Exercise: Young's modulus and band gap for a set of crystals that contain sulfur

Consider the following 9 crystals that contain sulfur. Their Young's modulus and band gap were calculated using SIESTA 5.4.2 at the LDA level, and the results are given in the table. Unlike the other columns, the mean atomic mass needs no calculation beyond the formula itself. As a rule, LDA gives band gaps that are smaller than those measured.

| crystal | structure | Young's modulus (GPa) | band gap (eV) | mean atomic mass (u) |
|---|---|---|---|---|
| CdHgSeS | Ima2 | 38.6 | 0.00 | 106 |
| Sn4Te2SeS | Pm | 57.2 | 0.17 | 105 |
| ZnCd3Te2S2 | Cmm2 | 44.1 | 0.57 | 90 |
| In2SeS | C2/m | 53.2 | 0.27 | 85 |
| HfSnS4 | P-3m1 | 66.6 | 0.56 | 71 |
| Mg3CdTe2SeS | Pmm2 | 38.0 | 1.51 | 69 |
| NbS | NiAs type | 288.1 | 0.00 | 62 |
| SnSO | Imma | 92.0 | 0.67 | 56 |
| Al2CuAsS2 | I-4m2 | 96.2 | 1.01 | 43 |

As a general tendency, where the Young's modulus is higher, the mean atomic mass is lower. This does not hold for every pair. Although the Young's modulus of Sn4Te2SeS (57.2 GPa) is higher than that of Mg3CdTe2SeS (38.0 GPa), the mean atomic mass of Sn4Te2SeS is higher: 105 u against 69 u. Compare CdHgSeS and Mg3CdTe2SeS. Their Young's moduli are nearly equal (38.6 GPa and 38.0 GPa), whereas the mean atomic mass is 106 u for the one and 69 u for the other.